Using VASP 6.6.1 with rev-vdW-DF2, the mean nearest-neighbour distance and formation energy were calculated for 14 crystals that contain tin, and the results are collected in the table below. Unlike the other columns, the mean atomic mass was not calculated in the runs but simply worked out from the formula.

<table>
<tr><th>crystal</th><th>mean nearest-neighbour distance (Å)</th><th>mean atomic mass (u)</th><th>formation energy (eV/atom)</th></tr>
<tr><td>NbSn2SbO6 (Pmm2)</td><td>2.0402</td><td>55</td><td>-1.777</td></tr>
<tr><td>MgZn2Sn3O6 (P4mm)</td><td>2.1114</td><td>51</td><td>-1.510</td></tr>
<tr><td>ZrSn2Pb3O9 (P4mm)</td><td>2.1550</td><td>73</td><td>-1.943</td></tr>
<tr><td>SnPbO2 (Cm)</td><td>2.2014</td><td>89</td><td>-1.276</td></tr>
<tr><td>Sn6O (P-31c)</td><td>2.5111</td><td>104</td><td>-0.224</td></tr>
<tr><td>Zr2WSnS8 (P3m1)</td><td>2.5346</td><td>62</td><td>-1.089</td></tr>
<tr><td>ZrSnS4 (C2/m)</td><td>2.5685</td><td>56</td><td>-1.043</td></tr>
<tr><td>TaSn2Se4S2 (P3m1)</td><td>2.6327</td><td>89</td><td>-0.521</td></tr>
<tr><td>Ge4SnTe2S3 (R3m)</td><td>2.7202</td><td>76</td><td>-0.267</td></tr>
<tr><td>MoSnTeSe3 (P3m1)</td><td>2.7571</td><td>97</td><td>-0.288</td></tr>
<tr><td>GeSnTe2 (Pmc2_1)</td><td>2.8392</td><td>112</td><td>-0.163</td></tr>
<tr><td>Sn5Te4Se6 (P3m1)</td><td>2.8394</td><td>105</td><td>-0.222</td></tr>
<tr><td>SnTe2 (P6_3mc)</td><td>3.0297</td><td>125</td><td>-0.119</td></tr>
<tr><td>SnI2 (Pnma)</td><td>3.0468</td><td>124</td><td>-0.799</td></tr>
</table>

SnI2 has the largest mean nearest-neighbour distance in the table (3.0468 Å), while the smallest mean nearest-neighbour distance belongs to NbSn2SbO6 (2.0402 Å). On the whole, the mean atomic mass tends to be higher where the mean nearest-neighbour distance is larger. Ge4SnTe2S3 departs from this tendency: its mean nearest-neighbour distance is larger than that of Sn6O (2.7202 Å against 2.5111 Å), yet its mean atomic mass is lower (76 u against 104 u).